## Crystals of three elements: density of states near the Fermi level and Fermi velocity

Calculations with optB88-vdW, run in SIESTA 5.4.2, supply the density of states near the Fermi level and Fermi velocity of the 12 crystals of three elements in the table. The crystal structures rest on a relaxation with r2SCAN, carried out before the present calculations. The calculations play no part in the mean atomic mass, which the formula already gives.

\begin{tabular}{lrrr}
\hline
crystal & DOS within 0.2 eV of the Fermi level (states/eV per atom) & mean atomic mass (u) & mean Fermi velocity (×10⁵ m/s) \\
\hline
TiTaC (P3m1) & 0.97 & 80 & 2.69 \\
ZrTaC (P3m1) & 0.98 & 95 & 2.85 \\
TaNbC (P3m1) & 0.31 & 95 & 3.38 \\
AlWMo (I4mm) & 0.79 & 102 & 3.49 \\
ZrNbC (R3m) & 0.70 & 65 & 3.69 \\
ZrWGe2 (P-6m2) & 0.90 & 105 & 3.70 \\
ZrWSi2 (P-6m2) & 0.78 & 83 & 4.00 \\
GaAuRe2 (P4/mmm) & 0.78 & 160 & 4.59 \\
ZrWC2 (P-6m2) & 0.18 & 75 & 4.90 \\
GaCuRe2 (P4/mmm) & 0.70 & 126 & 4.97 \\
BSbN2 (R3m) & 0.22 & 40 & 5.05 \\
MgGaIn2 (I-4m2) & 0.38 & 81 & 12.58 \\
\hline
\end{tabular}

As a rule, the crystals with the higher Fermi velocity show the lower density of states near the Fermi level. GaAuRe2 and TaNbC run against this trend: GaAuRe2 has the higher Fermi velocity (4.59 ×10⁵ m/s against 3.38 ×10⁵ m/s), yet its density of states near the Fermi level is higher, 0.78 states/eV per atom against 0.31 states/eV per atom.